### Computed minimum direct gap, formation energy and density across crystals of space group Cm that contain sulfur

The table lists the minimum direct gap, formation energy and density of 10 crystals of space group Cm that contain sulfur, calculated with LDA in SIESTA.

<table>
<tr><th>crystal</th><th>minimum direct gap (eV)</th><th>formation energy (eV/atom)</th><th>density (g/cm³)</th></tr>
<tr><td>Mg2ZnCdS4</td><td>2.22</td><td>-1.1581</td><td>3.4</td></tr>
<tr><td>WMo3Se2S6</td><td>1.40</td><td>-1.0419</td><td>6.4</td></tr>
<tr><td>MgPb3Se2S2</td><td>1.08</td><td>-0.8261</td><td>7.3</td></tr>
<tr><td>Al3Se2S</td><td>1.45</td><td>-0.8137</td><td>3.2</td></tr>
<tr><td>ZnCd3S4</td><td>1.31</td><td>-0.7402</td><td>4.9</td></tr>
<tr><td>Ga3Se2S</td><td>0.94</td><td>-0.6310</td><td>4.8</td></tr>
<tr><td>ZnCd3Se2S2</td><td>0.98</td><td>-0.6180</td><td>5.3</td></tr>
<tr><td>Zn4TeS3</td><td>0.99</td><td>-0.6086</td><td>4.8</td></tr>
<tr><td>In3Se2S</td><td>0.32</td><td>-0.5461</td><td>5.4</td></tr>
<tr><td>ZnPb3Se2S2</td><td>1.30</td><td>-0.4463</td><td>6.3</td></tr>
</table>

Of all entries, Mg2ZnCdS4 reaches the largest minimum direct gap (2.22 eV) and In3Se2S the smallest (0.32 eV). Where the minimum direct gap is larger, the formation energy is usually lower.

ZnPb3Se2S2 and Ga3Se2S run against this tendency: ZnPb3Se2S2 has the larger minimum direct gap (1.30 eV against 0.94 eV), yet its formation energy is higher, -0.4463 eV/atom against -0.6310 eV/atom. The minimum direct gap decreases step by step along Al3Se2S 1.45 eV, Ga3Se2S 0.94 eV, In3Se2S 0.32 eV, where only one element changes down a group.